**The maximum atomic spin moment and density of states near the Fermi level of point defects in crystals that contain iron**

SIESTA 5.4.2 was used with WC to calculate the maximum atomic spin moment and density of states near the Fermi level of 6 point defects in crystals that contain iron. The table gives the results. Before these calculations, the structures had been relaxed with r2SCAN.

| crystal | crystal structure | defect | max. spin moment of an atom (μB) | DOS within 0.4 eV of the Fermi level (states/eV per atom) |
|---|---|---|---|---|
| Ba2NbFeO6 | P4/mmm | Cu interstitial, cell of 31 atoms | 3.590 | 0.2 |
| FeCo2NiB4 | Amm2 | N interstitial, cell of 25 atoms | 1.009 | 0.5 |
| Fe3Ge | P6_3/mmc | 16.7% Ni | 2.384 | 0.8 |
| FeNi3 | Cu3Au type | Ge-doped, cell of 32 atoms | 2.876 | 0.9 |
| BaFe2As2 | I4/mmm | Fe-on-As antisite, cell of 25 atoms | 2.664 | 1.0 |
| FeCo4Ni4 | I4/mmm | Pd-doped, cell of 27 atoms | 2.752 | 1.1 |

The maximum atomic spin moment and the density of states near the Fermi level are not clearly related here.